## Crystals of space group P6_3/mmc that contain tellurium and their calculated elastic constant C11 and mean nearest-neighbour distance

The following table reports calculated elastic constant C11 and mean nearest-neighbour distance for 6 crystals of space group P6_3/mmc that contain tellurium. The calculations were made with SevenNet-0, and SevenNet 0.13.0 was used throughout.

```
crystal  C11 (GPa)  mean nearest-neighbour distance (Å)
Na2Te           25                                 3.20
BaTiTe3         40                                 3.01
LiTaTe2         77                                 2.85
BaZrTe3         55                                 3.11
Zr2TeC         190                                 2.53
AlInTe3         46                                 2.81
```

A tendency is apparent: the elastic constant C11 is mostly lower in those crystals where the mean nearest-neighbour distance is larger. The tendency does not hold for LiTaTe2 and AlInTe3. With a mean nearest-neighbour distance of 2.85 Å, LiTaTe2 lies above AlInTe3 at 2.81 Å, yet the elastic constant C11 of LiTaTe2 is higher, with 77 GPa against 46 GPa. Of the crystals in the table, Zr2TeC has the highest elastic constant C11, at 190 GPa, and Na2Te the lowest, at 25 GPa.